### Calculated effective electron mass, lattice parameter a and lattice parameter b of crystals of space group Cmcm that contain chlorine

For 6 crystals of space group Cmcm that contain chlorine, the table gives the effective electron mass, lattice parameter a and lattice parameter b obtained from r2SCAN+D3(BJ) calculations in VASP.

| crystal | electron mass (mₑ) | a (Å) | b (Å) |
|---|---|---|---|
| CuBiCl2O | 0.43 | 3.561 | 12.19 |
| LiBiSCl2 | 0.42 | 3.872 | 12.26 |
| AgBiSCl2 | 0.38 | 3.987 | 13.62 |
| CuBiSCl2 | 0.46 | 4.010 | 12.55 |
| CuBiSeCl2 | 0.40 | 4.102 | 12.71 |
| CuBiTeCl2 | 0.38 | 4.250 | 13.20 |

Crystals with a larger lattice parameter b mostly have a larger lattice parameter a as well. With a lattice parameter b of 13.62 Å, AgBiSCl2 exceeds CuBiSeCl2 (12.71 Å) in this respect, yet the lattice parameter a of AgBiSCl2, 3.987 Å, is smaller than that of CuBiSeCl2, 4.102 Å.